Heat capacity at 300 K, shear modulus and minimum optical phonon frequency in a set of crystals of space group Pnnm

The following table gives calculated values for the heat capacity at 300 K, shear modulus and minimum optical phonon frequency of 7 crystals of space group Pnnm. All values come from PBEsol calculations performed in Quantum ESPRESSO 7.5.

| crystal | isobaric heat capacity at 300 K (J/(K·mol of atoms)) | shear modulus (GPa) | min. optical phonon at Γ (cm⁻¹) |
|---|---|---|---|
| CdCl2 | 24 | 13.6 | 52.4 |
| CuS2 | 23 | 37.0 | 84.5 |
| RuSe2 | 23 | 88.8 | 126.6 |
| RuAs2 | 23 | 114.5 | 128.9 |
| OsS2 | 21 | 128.4 | 129.4 |
| FeS2 | 20 | 140.1 | 210.6 |
| RuP2 | 21 | 147.9 | 191.2 |

At the upper end of the range of minimum optical phonon frequencies stands FeS2 with 210.6 cm⁻¹, and at the lower end CdCl2 with 52.4 cm⁻¹. As a rule, those crystals whose shear modulus is higher also have a minimum optical phonon frequency that is higher. Not every crystal fits. RuP2 has a higher shear modulus than FeS2 (147.9 GPa against 140.1 GPa), but a lower minimum optical phonon frequency (191.2 cm⁻¹ against 210.6 cm⁻¹).